### On the density and mean nearest-neighbour distance of crystals of space group R-3m that contain nickel

Calculations with MEAM in LAMMPS 22 Jul 2025 were made for 15 crystals of space group R-3m that contain nickel, and the density and mean nearest-neighbour distance obtained from them are listed below.

```
crystal     density (g/cm³)  mean nearest-neighbour distance (Å)
TiNi                  6.255                                2.655
NiPt                 15.969                                2.642
Ni3Pd4               10.685                                2.595
Fe4Ni                 8.039                                2.539
Al4Ni3                4.965                                2.532
Ni3Pt                12.608                                2.523
NiCu                  8.946                                2.521
FeNi                  8.296                                2.517
MnFeCo3Ni3            8.559                                2.509
Fe2CoNi2              8.432                                2.500
CrNi3                 8.453                                2.495
FeNi3                 8.595                                2.491
CoNi3                 8.904                                2.490
Fe3Ni                 8.073                                2.471
MnCoNi6               8.652                                2.423
```

In this table, knowing the density of a crystal said little about its mean nearest-neighbour distance. Among the crystals of the table, TiNi had the largest mean nearest-neighbour distance, at 2.655 Å, and MnCoNi6 the smallest, at 2.423 Å.